# Calculated band gaps for crystals of space group I-4

Below you will find 11 crystals of space group I-4. Their band gaps were calculated with r2SCAN, and VASP was the program used. Before these calculations, the crystal structures had been relaxed with PBEsol. Strictly speaking, the mean atomic mass is not a result of these calculations but a value that follows from the formula.

| crystal | band gap (eV) | mean atomic mass (u) |
|---|---|---|
| GaInTe5 | 1.1 | 118 |
| Cu2HgSnS4 | 0.0 | 72 |
| LaScAlBiO6 | 2.8 | 52 |
| MgIn2GeN4 | 1.3 | 48 |
| MgGa2GeN4 | 2.5 | 37 |
| Zr2NbSiO8 | 0.0 | 36 |
| HfSi4GeN8 | 2.9 | 34 |
| GaPO4 | 5.5 | 27 |
| MgAl2GeN4 | 3.6 | 26 |
| LiGeBO4 | 5.4 | 22 |
| BPO4 | 8.1 | 18 |

Here is a series in which only one element moves down its group: MgAl2GeN4 3.6 eV, MgGa2GeN4 2.5 eV, MgIn2GeN4 1.3 eV. The band gap drops with each step. Next, compare band gap and mean atomic mass. In this table, a larger band gap usually goes along with a lower mean atomic mass. Not every pair follows it. Compare LaScAlBiO6 and Zr2NbSiO8: the band gap of LaScAlBiO6 is 2.8 eV, that of Zr2NbSiO8 is 0.0 eV, but for the mean atomic mass we find 52 u for LaScAlBiO6 and 36 u for Zr2NbSiO8, so the mean atomic mass of LaScAlBiO6 is higher. If we average separately, the 5 crystals that contain oxygen reach a mean band gap of 4.4 eV, and the rest reach 1.9 eV. Keep in mind that these calculations say nothing about whether every crystal here can actually be made. Some are known only on paper.